Below are distance to the site's neighbours, substitution energy and maximum gap near the Fermi level for 15 oxygen-doped crystals. All numbers come from our own PBEsol calculations in the unnamed code.

| crystal | crystal structure | defect | mean distance to neighbours (Å) | substitution energy (eV) | max. gap near the Fermi level (eV) |
|---|---|---|---|---|---|
| BN | – | O-doped, sheet, cell of 32 atoms | 1.4899 | 1.7 | 4.46 |
| Si3N4 | P6_3/m | O-doped, cell of 28 atoms | 1.8117 | 1.0 | 3.54 |
| AlN | zinc blende | O-doped, cell of 54 atoms | 1.9619 | −0.9 | 3.15 |
| ScAl2GaN4 | Pm | O-doped, +3% biaxial strain in the (010) plane, cell of 32 atoms | 2.0788 | −0.8 | 2.48 |
| SiGe5N8 | Cc | O-doped, cell of 28 atoms | 1.9186 | −0.4 | 2.20 |
| Al4GaInN6 | Cm | O-doped, cell of 48 atoms | 2.0078 | −0.7 | 2.02 |
| Ge3N4 | Fd-3m | O-doped, cell of 28 atoms | 2.0647 | −1.2 | 1.65 |
| SiC | P3m1 | O-doped, cell of 70 atoms | 2.0302 | −0.5 | 1.43 |
| Al3GaIn2N6 | Cm | O-doped, cell of 36 atoms | 2.0398 | −1.4 | 1.24 |
| Sc2InN3 | P-3m1 | O-doped, cell of 24 atoms | 2.2860 | −2.4 | 1.05 |
| Sc3Ga2InN6 | P3m1 | O-doped, cell of 48 atoms | 2.2522 | −2.6 | 1.02 |
| Sc2GaIn2N5 | R3m | O-doped, cell of 40 atoms | 2.3054 | −2.6 | 0.99 |
| BAs | – | O-doped, sheet, cell of 32 atoms | 1.5693 | −0.3 | 0.78 |
| B3PC6N2 | P1 | O-doped, cell of 48 atoms | 1.7435 | 0.2 | 0.66 |
| MnCN2 | R-3m | O-doped, cell of 32 atoms | 1.2189 | −0.5 | 0.47 |

We split the table: 4 crystals contain scandium and average −2.1 eV for the substitution energy, the remaining ones −0.3 eV. The substitution energy and the distance to the site's neighbours tend to move in opposite directions: a higher substitution energy usually comes with a smaller distance to the site's neighbours. Compare O-doped Si3N4 with O-doped MnCN2: the substitution energy of O-doped Si3N4 is higher (1.0 eV against −0.5 eV), and still its distance to the site's neighbours is larger, at 1.8117 Å against 1.2189 Å. We treat the defects as neutral and take their energies for atoms exchanged with the pure elements.